Mean nearest-neighbour distance, effective electron mass and minimum direct gap of crystals of space group Fm-3m: Calculated Values

The mean nearest-neighbour distance, effective electron mass and minimum direct gap of 11 crystals of space group Fm-3m were computed in SIESTA at the optB88-vdW level and are listed here. These calculations say nothing about whether each crystal can be made, and some of them exist only on paper.

```
crystal    mean nearest-neighbour distance (Å)  electron mass (mₑ)  minimum direct gap (eV)
Mg2RuH6                                   1.84               0.739                      3.1
Sr2ScNbO6                                 2.18               0.594                      2.7
Ca2RuH6                                   1.91               0.709                      2.5
Ba2TiSnO6                                 2.19               0.444                      2.5
Ba2HfTiO6                                 2.19               0.650                      2.4
Ba2ZrTiO6                                 2.19               0.615                      2.3
Sr2RuH6                                   1.95               0.730                      2.3
Ba2RuH6                                   2.00               1.092                      2.1
Ba2ZrPbO6                                 2.29               0.349                      1.8
Na2SnCl6                                  2.71               0.387                      1.7
Ba2TiPbO6                                 2.20               0.347                      1.0
```

Where the mean nearest-neighbour distance is larger, the minimum direct gap is usually smaller. Ba2TiSnO6 and Sr2RuH6 run against this tendency: Ba2TiSnO6 has the larger mean nearest-neighbour distance (2.19 Å against 1.95 Å), yet its minimum direct gap is larger, 2.5 eV against 2.3 eV.

Ba2HfTiO6 and Ba2RuH6 form a further exception. The mean nearest-neighbour distance of Ba2HfTiO6, 2.19 Å, is larger than the 2.00 Å of Ba2RuH6, but its minimum direct gap, 2.4 eV, is larger than the 2.1 eV of Ba2RuH6. Ba2TiSnO6 and Ba2TiPbO6 match closely in mean nearest-neighbour distance (2.19 Å, 2.20 Å) yet not in minimum direct gap (2.5 eV, 1.0 eV).